This table holds calculated change in volume per atom and distance to the site's neighbours for 11 antimony-doped crystals. The method is r2SCAN, and the program is VASP.

```
crystal,crystal structure,defect,change in volume (%),mean distance to neighbours (Å)
Au2Pb,cubic Laves,"Sb-doped, cell of 24 atoms",-0.20,3.359
Ag2Te,P2_1/c,"Sb-doped, cell of 24 atoms",-0.99,2.894
MoSiAs,P4/nmm,"Sb-doped, cell of 24 atoms",3.24,2.669
Ge5Sn,I-4m2,"Sb-doped, cell of 30 atoms",1.05,2.657
SiGe4Sn,P3m1,"Sb-doped, cell of 24 atoms",0.87,2.648
PtBi2,P31m,"Sb-doped, cell of 27 atoms",-0.70,2.640
Si3Ge,P3m1,"Sb-doped, cell of 36 atoms",1.43,2.581
HfSnS4,Imma,"Sb-doped, cell of 24 atoms",11.10,2.490
CoNi3Si8,I4/mmm,"Sb-doped, cell of 24 atoms",4.46,2.438
NiO,rock salt,"Sb-doped, cell of 32 atoms",4.09,2.230
TiSiC2,P3m1,"Sb-doped, cell of 32 atoms",2.66,2.105
```

The largest change in volume per atom belongs to Sb-doped HfSnS4 (11.10 %), the smallest to Sb-doped Ag2Te (-0.99 %). By and large, the crystals with the larger change in volume per atom are those with the smaller distance to the site's neighbours. Against this tendency, the change in volume per atom of Sb-doped MoSiAs exceeds that of Sb-doped PtBi2 (3.24 % against -0.70 %), while its distance to the site's neighbours is larger: 2.669 Å against 2.640 Å.